## Worked example: density, band gap and volume per atom of crystals of space group C2/c

We look at 9 crystals of space group C2/c. The table gives their density, band gap and volume per atom. The values were calculated in CP2K 2026.2 with LDA. The mean atomic mass does not come from the calculations. It is found from the formula alone.

| crystal | density (g/cm³) | mean atomic mass (u) | band gap (eV) | volume per atom (Å³) |
|---|---|---|---|---|
| Sb2Te3 | 6.596 | 125.26 | 0.00 | 31.535 |
| Na3Bi2 | 5.697 | 97.39 | 0.00 | 28.388 |
| AgS | 6.402 | 69.97 | 0.00 | 18.147 |
| SnO2 | 5.351 | 50.24 | 1.31 | 15.589 |
| NiP2 | 4.822 | 40.21 | 0.23 | 13.847 |
| Ni5Ge3 | 9.154 | 63.92 | 0.00 | 11.596 |
| CaTiSiO5 | 3.663 | 24.50 | 3.06 | 11.107 |
| SiC | 3.326 | 20.05 | 0.00 | 10.008 |
| ZrTi2N3 | 6.359 | 38.16 | 0.00 | 9.966 |

Of all the crystals, Ni5Ge3 has the highest density. It is 9.154 g/cm³. At the other end stands SiC, with 3.326 g/cm³. As a rule, the mean atomic mass is higher in the crystals whose density is higher. The rule is not strict. Ni5Ge3 has a higher density than Na3Bi2 (9.154 g/cm³ against 5.697 g/cm³). Yet its mean atomic mass is lower: 63.92 u against 97.39 u. Why is Na3Bi2 less dense than Ni5Ge3, although its atoms are heavier? Its atoms take up more room: 28.388 Å³ per atom against 11.596 Å³. Density is the mean atomic mass divided by the volume per atom, so this explains the result.

Measured band gaps are usually larger than those calculated with LDA. With LDA, volumes usually come out slightly too small, and densities slightly too high.